Calculated electron affinity, ionisation energy and minimum direct gap of films with (001) faces

The table lists the electron affinity, ionisation energy and minimum direct gap of 10 films with (001) faces. All values were calculated with PBEsol in GPAW.

```
crystal        crystal structure                     film  electron affinity (eV)  ionisation energy (eV)  minimum direct gap (eV)
Si(001)                  diamond         21.8 Å, H-capped                     4.1                    4.76                    0.687
Rb2KI3(001)                    –  10 Å, Rb at the surface                     1.5                    5.46                    3.985
Sn(001)                  diamond         13.1 Å, H-capped                     4.3                    4.65                    0.307
KF(001)                rock salt                   21.3 Å                     0.7                    6.07                    5.377
SrPbF4(001)                    –   8 Å, Sr at the surface                     1.8                    6.22                    4.626
Ge(001)                  diamond         14.4 Å, H-capped                     3.7                    4.52                    0.769
RbAg2Br3(001)                  –  10 Å, Ag at the surface                     5.5                    6.81                    1.488
ZnP2(001)               P4_12_12                    9.2 Å                     3.7                    5.07                    1.639
SrO(001)                       –  13 Å, Sr at the surface                     1.1                    3.66                    2.590
ZnF2(001)                      –   8 Å, Zn at the surface                     4.0                    7.48                    3.576
```

KF(001) has the largest minimum direct gap in the table, 5.377 eV. The smallest minimum direct gap belongs to Sn(001), with 0.307 eV. Sort the crystals by electron affinity. The minimum direct gap then mostly falls. So a larger electron affinity tends to mean a smaller minimum direct gap. The trend has exceptions. One is SrPbF4(001). Its electron affinity is 1.8 eV, above the 1.1 eV of SrO(001). But its minimum direct gap, 4.626 eV, is larger than the 2.590 eV of SrO(001). The mean minimum direct gap is 4.526 eV for the 3 crystals that contain fluorine. For the others it is 1.638 eV.